**Density of states near the Fermi level, distance to the site's neighbours and change in volume per atom of selected point defects in crystals that contain vanadium**

For 12 point defects in crystals that contain vanadium, the density of states near the Fermi level, distance to the site's neighbours and change in volume per atom given below were computed with VASP at the r2SCAN level.

```
crystal,crystal structure,defect,DOS within 0.4 eV of the Fermi level (states/eV per atom),mean distance to neighbours (Å),change in volume (%)
V3Ir,Pm-3n,12.5% Ni,0.79,2.64,-0.791
VN,NiAs type,5.56% O,0.30,2.09,0.190
ZrV2,cubic Laves,25% Ti,1.68,3.01,-2.023
Hf2VN3,P-3m1,8.33% Zr,0.44,2.26,0.142
Nb4V2C3,C2/m,25% W,0.45,2.12,0.709
Ti2VN3,I4/mmm,"Co-doped, cell of 30 atoms",0.55,2.09,-0.143
V3Si,Pm-3n,"Hf-doped, cell of 32 atoms",1.15,2.80,2.056
VWC2,Pmm2,25% B,0.78,2.18,2.491
VSi2,P6_222,5.56% Ge,0.44,2.59,0.824
V,bcc,"Ag-doped, cell of 54 atoms",1.49,2.72,0.609
TiVSi2,Cmmm,"Hf-doped, cell of 32 atoms",0.63,2.78,2.485
TiVO4,P-42_1m,"Bi-doped, cell of 24 atoms",0.14,2.25,7.385
```

The density of states near the Fermi level generally follows the distance to the site's neighbours, being higher in crystals whose distance to the site's neighbours is larger. This tendency is not without exceptions. Although Bi-doped TiVO4 has the larger distance to the site's neighbours (2.25 Å against 2.09 Å for Co-doped Ti2VN3), its density of states near the Fermi level of 0.14 states/eV per atom is lower than that of Co-doped Ti2VN3, 0.55 states/eV per atom. Another deviation is found for VSi2 with 5.56% Ge relative to VWC2 with 25% B. Despite a larger distance to the site's neighbours (2.59 Å versus 2.18 Å), VSi2 with 5.56% Ge has a density of states near the Fermi level of 0.44 states/eV per atom, which is lower than the 0.78 states/eV per atom obtained for VWC2 with 25% B. The density of states near the Fermi level ranges from 0.14 states/eV per atom for Bi-doped TiVO4 to 1.68 states/eV per atom for ZrV2 with 25% Ti.